Formation energy, density, band gap and mean nearest-neighbour distance of crystals that contain gallium

We report here the formation energy, density, band gap and mean nearest-neighbour distance of 19 crystals that contain gallium, each calculated with LDA in ABINIT.

| crystal | structure | formation energy (eV/atom) | density (g/cm³) | band gap (eV) | mean nearest-neighbour distance (Å) |
|---|---|---|---|---|---|
| Li4AlGa3C4 | P-43m | -0.013 | 4.50 | 1.14 | 2.10 |
| Li4Al3GaC4 | P-43m | -0.144 | 3.31 | 1.03 | 2.09 |
| Ga2InSbAs2 | P3m1 | -0.189 | 5.67 | 0.00 | 2.50 |
| Ga2SbAs | P-4m2 | -0.193 | 5.64 | 0.00 | 2.50 |
| Ga4SbAs3 | I-42m | -0.259 | 5.57 | 0.22 | 2.45 |
| ZnGaInTe4 | I-4 | -0.318 | 6.01 | 0.89 | 2.64 |
| VGaFe2 | Heusler | -0.410 | 8.85 | 0.00 | 2.42 |
| Al4GaAs5 | Imm2 | -0.443 | 4.13 | 1.31 | 2.43 |
| HfGaAu2 | Heusler | -0.462 | 15.72 | 0.00 | 2.80 |
| GaInN2 | I-42d | -0.494 | 6.85 | 0.63 | 1.99 |
| Ga2CO | P-6m2 | -0.502 | 6.19 | 0.00 | 1.99 |
| NbGaPt | half-Heusler | -0.617 | 11.26 | 0.46 | 2.58 |
| AlGa5N6 | P3m1 | -0.985 | 5.84 | 2.42 | 1.91 |
| GaAlN2 | P-4m2 | -1.291 | 4.89 | 3.11 | 1.89 |
| GaAlN2 | P3m1 | -1.299 | 4.88 | 3.15 | 1.89 |
| GaAlN2 | Pm | -1.301 | 4.89 | 3.19 | 1.89 |
| ScAl2Ga3N6 | P31m | -1.318 | 4.87 | 3.01 | 1.91 |
| Ga2O3 | R-3c | -2.210 | 6.64 | 3.11 | 1.91 |
| AlGa3O6 | R3 | -2.521 | 6.07 | 3.74 | 1.88 |

Crystals with a higher formation energy tend to have a larger mean nearest-neighbour distance as well. One departure from this trend involves Li4AlGa3C4 and HfGaAu2: although the formation energy of Li4AlGa3C4 is higher (-0.013 eV/atom versus -0.462 eV/atom), its mean nearest-neighbour distance, 2.10 Å, is smaller than that of HfGaAu2, 2.80 Å. Of the crystals in the table, 3 contain oxygen. Their mean formation energy is -1.744 eV/atom, whereas that of the others is -0.609 eV/atom. At -0.013 eV/atom, the formation energy of Li4AlGa3C4 is the highest in the table. That of AlGa3O6, -2.521 eV/atom, is the lowest.